# Crystals of space group Pmn2_1 that contain selenium and their minimum direct gap, lattice parameter a and effective hole mass

Calculations with PBE+D3(BJ), run in GPAW, provide the minimum direct gap, lattice parameter a and effective hole mass of the 7 crystals of space group Pmn2_1 that contain selenium listed below.

| crystal | minimum direct gap (eV) | a (Å) | hole mass (mₑ) |
|---|---|---|---|
| AlAuSe2 | 0.396 | 3.9273 | 0.26 |
| W2SeS3 | 1.336 | 3.1837 | 0.68 |
| W2Se3S | 1.139 | 3.2457 | 0.78 |
| WMoSe3S | 0.974 | 3.2445 | 0.83 |
| AlGaSe3 | 0.568 | 3.8604 | 0.92 |
| WMoTeSe3 | 0.896 | 3.3276 | 1.10 |
| WMoTe2SeS | 0.735 | 3.3476 | 1.12 |

Of all the entries, AlAuSe2 shows the largest lattice parameter a (3.9273 Å) and W2SeS3 the smallest (3.1837 Å). As a rule, those crystals whose minimum direct gap is larger have a lattice parameter a that is smaller. An exception is W2Se3S compared with WMoSe3S. Its minimum direct gap is larger: 1.139 eV versus 0.974 eV. Its lattice parameter a is larger: 3.2457 Å versus 3.2445 Å. For the 4 crystals that contain sulfur, the lattice parameter a averages 3.2554 Å. The other crystals have a mean value of 3.7051 Å.